Calculated values of minimum direct gaps are reported here for 12 crystals that contain tellurium. They were obtained with GPAW at the PBEsol+D3 level. All calculations used structures that had been relaxed beforehand with r2SCAN. The mean atomic mass is fixed by the chemical formula and is therefore not a result of the calculations.

| crystal | minimum direct gap (eV) | mean atomic mass (u) |
|---|---|---|
| Cd4Te3Se (P-43m) | 0.47 | 113.93 |
| Cd4Te3Se (P-4m2) | 0.44 | 113.93 |
| ZnCd5Te4Se2 (P3m1) | 0.23 | 107.98 |
| Cd2TeSe (P-4m2) | 0.34 | 107.85 |
| MgCd2Te2Se (P3m1) | 0.74 | 97.22 |
| Al2CdTe4 (I-4) | 1.62 | 96.68 |
| Zn4Te3Se (P-4m2) | 0.99 | 90.41 |
| MgZn3Te2Se2 (P3m1) | 0.40 | 79.20 |
| MgTe (wurtzite) | 2.36 | 75.95 |
| Mg4Te3Se (P-4m2) | 2.09 | 69.87 |
| Cs2TeCl6 (Fm-3m) | 2.80 | 67.35 |
| Mg5Te3Se2 (C2/m) | 0.93 | 66.23 |

As a rule, though not in every case, the mean atomic mass is lower for crystals whose minimum direct gap is larger. The trend does not hold for MgCd2Te2Se and MgZn3Te2Se2. The minimum direct gap is larger for MgCd2Te2Se (0.74 eV) than for MgZn3Te2Se2 (0.40 eV), but the mean atomic mass of MgCd2Te2Se, 97.22 u, is higher than the 79.20 u of MgZn3Te2Se2. Of the crystals listed, 9 contain selenium. Their minimum direct gap averages 0.74 eV, whereas the remaining crystals average 2.26 eV. Across the table, the minimum direct gap is largest for Cs2TeCl6 (2.80 eV) and smallest for ZnCd5Te4Se2 (0.23 eV).